## Results for crystals of space group R3m: maximum zone-centre phonon frequency without LO shift, effective electron mass, effective hole mass and volume per atom

This section reports maximum zone-centre phonon frequency without LO shift, effective electron mass, effective hole mass and volume per atom of 9 crystals of space group R3m, computed with PBEsol+D3 in SIESTA.

| crystal | max. phonon at Γ, no LO shift (cm⁻¹) | electron mass (mₑ) | hole mass (mₑ) | volume per atom (Å³) |
|---|---|---|---|---|
| AlTlAsP | 423.27 | 0.032 | 0.08 | 24.74 |
| AlInAs2 | 357.28 | 0.053 | 0.12 | 25.41 |
| In2SeS | 272.31 | 0.081 | 0.14 | 27.02 |
| ZnCd3SeS3 | 321.70 | 0.122 | 0.30 | 23.20 |
| MgZnSe2 | 314.10 | 0.130 | 0.33 | 24.09 |
| Mg2Zn3O5 | 650.65 | 0.226 | 0.82 | 11.77 |
| SiSnC2 | 821.69 | 0.301 | 0.41 | 13.14 |
| Al2TeSe | 459.24 | 0.379 | 0.31 | 27.44 |
| Al2SeS | 488.97 | 0.440 | 0.46 | 22.77 |

There is a tendency for the effective electron mass to be larger in crystals whose effective hole mass is larger, with some exceptions. The tendency does not hold for Mg2Zn3O5 compared with Al2TeSe. With a larger effective hole mass (0.82 mₑ, against 0.31 mₑ for Al2TeSe), Mg2Zn3O5 has a smaller effective electron mass, 0.226 mₑ against 0.379 mₑ. The largest effective electron mass in the table belongs to Al2SeS (0.440 mₑ), the smallest to AlTlAsP (0.032 mₑ).